For 14 crystals of space group I-4m2, we collect here the density, mean nearest-neighbour distance and formation energy as calculated with SevenNet-0 using SevenNet.

| crystal | density (g/cm³) | mean nearest-neighbour distance (Å) | formation energy (eV/atom) |
|---|---|---|---|
| GaSi | 4.68 | 2.5707 | 0.251 |
| MgGaCd | 4.76 | 2.8847 | 0.071 |
| GeBiSbTe4 | 6.43 | 3.0406 | −0.078 |
| GeBi2Te4 | 6.89 | 3.0751 | −0.119 |
| GeBiSbS4 | 5.09 | 2.7265 | −0.173 |
| GeBiSbSe4 | 6.09 | 2.8578 | −0.208 |
| GaIn4As2P3 | 4.85 | 2.5572 | −0.242 |
| Al2GaAs3 | 4.09 | 2.4797 | −0.453 |
| AlGa2P3 | 3.44 | 2.3830 | −0.501 |
| LuAgSO | 7.90 | 2.4545 | −1.526 |
| NbSi2BiO8 | 5.63 | 1.7512 | −2.291 |
| ZrGeO4 | 4.84 | 1.9546 | −2.393 |
| Zr2TiSnO8 | 4.99 | 1.9281 | −2.712 |
| ZrHfSi2O8 | 5.63 | 1.7247 | −3.173 |

Among these crystals, GaSi has the highest formation energy at 0.251 eV/atom, while ZrHfSi2O8 has the lowest at −3.173 eV/atom. Looking down the table, the crystals with a higher formation energy mostly show a larger mean nearest-neighbour distance as well. Still, there are departures from the trend, such as GaSi and GeBi2Te4. Here GaSi has the higher formation energy, at 0.251 eV/atom against −0.119 eV/atom, while its mean nearest-neighbour distance is smaller, at 2.5707 Å against 3.0751 Å. Moving one element down its group does not shift the formation energy the same way at every step, as the series GeBiSbS4 −0.173 eV/atom, GeBiSbSe4 −0.208 eV/atom, GeBiSbTe4 −0.078 eV/atom shows. The 3 crystals that contain zirconium have a mean formation energy of −2.759 eV/atom, compared with −0.479 eV/atom for the rest.